Crystals of space group P3m1: elastic constant C13 and elastic constant C12

r2SCAN+D3(BJ) calculations in the unnamed code gave the elastic constant C13 and elastic constant C12 listed here for 16 crystals of space group P3m1.

| crystal | C13 (GPa) | C12 (GPa) |
|---|---|---|
| ScInN2 | 112 | 129.7 |
| Mo4TeS7 | 11 | 53.6 |
| In4Se3S | 12 | 23.9 |
| SnSeS | 11 | 32.7 |
| MgGeN2 | 70 | 102.3 |
| YScInN3 | 97 | 113.7 |
| PtSnS4 | 16 | 46.5 |
| In4TeSeS2 | 12 | 23.6 |
| GeSnSe2S2 | 11 | 40.5 |
| ScGaN2 | 124 | 124.3 |
| W4TeS7 | 10 | 52.9 |
| AlInSbAs | 29 | 41.4 |
| Ga4TeSeS2 | 10 | 27.0 |
| AlInAsP | 38 | 51.1 |
| Al4TeSeS2 | 9 | 27.4 |
| Al3AsP2 | 45 | 55.1 |

ScInN2 has the highest elastic constant C12 in the table, 129.7 GPa, and In4TeSeS2 the lowest, 23.6 GPa. Where the elastic constant C12 is higher, the elastic constant C13 tends to be higher too.

The trend fails for W4TeS7 against In4Se3S. With the higher elastic constant C12 (52.9 GPa against 23.9 GPa), W4TeS7 has the lower elastic constant C13 (10 GPa against 12 GPa). For Al4TeSeS2 27.4 GPa, Ga4TeSeS2 27.0 GPa, In4TeSeS2 23.6 GPa, where only one element changes down its group, the elastic constant C12 declines at each step.